### Table of distance to the site's neighbours and substitution energy for aluminium-doped crystals

The table lists the distance to the site's neighbours and substitution energy of 14 aluminium-doped crystals, calculated with SevenNet-l3i5 in SevenNet 0.13.0.

```
crystal      crystal structure                                                                 defect  mean distance to neighbours (Å)  substitution energy (eV)
PdPt3Si2Ge2                 Pm                                             Al-doped, cell of 32 atoms                             2.68                      −0.7
Hg2SeS                    P3m1                                             Al-doped, cell of 32 atoms                             2.42                      −1.7
Ga2O3                     C2/m                                             Al-doped, cell of 30 atoms                             1.79                      −2.8
MnZnNi6                 P4/mmm                                             Al-doped, cell of 32 atoms                             2.51                      −1.2
PtSi                      Pnma                                             Al-doped, cell of 32 atoms                             2.67                      −0.9
Sr2HfSnO6                 C2/m                                             Al-doped, cell of 40 atoms                             1.99                      −1.8
Hf3SnO8                   Immm                                             Al-doped, cell of 24 atoms                             1.99                       4.4
FeCoNi                    I4mm                                             Al-doped, cell of 27 atoms                             2.53                      −1.0
Hf2TiMoSi4                  Pm                                             Al-doped, cell of 32 atoms                             2.67                       0.8
ZnCu2SiSe4                 I-4                                             Al-doped, cell of 32 atoms                             2.45                      −0.1
MgB2                    P6/mmm                                             Al-doped, cell of 24 atoms                             2.04                       2.1
V3Co                     Pm-3n                                             Al-doped, cell of 32 atoms                             2.64                       0.3
Zn2CdTe3                P6_3mc                                             Al-doped, cell of 36 atoms                             2.69                       0.1
SiC                   wurtzite  Al-doped, −0.75% biaxial strain in the (0001) plane, cell of 36 atoms                             1.98                       0.7
```

Highest value of substitution energy: Al-doped Hf3SnO8, 4.4 eV. Lowest value: Al-doped Ga2O3, −2.8 eV. Sorting by the distance to the site's neighbours does not give any clear pattern in the substitution energy. Of the crystals in the table, 3 contain hafnium. Their mean substitution energy is 1.1 eV, against −0.5 eV for the remaining ones. Compare Al-doped Hf3SnO8 and Al-doped SiC: distance to the site's neighbours 1.99 Å and 1.98 Å, substitution energy 4.4 eV and 0.7 eV. The first pair is close, the second is not.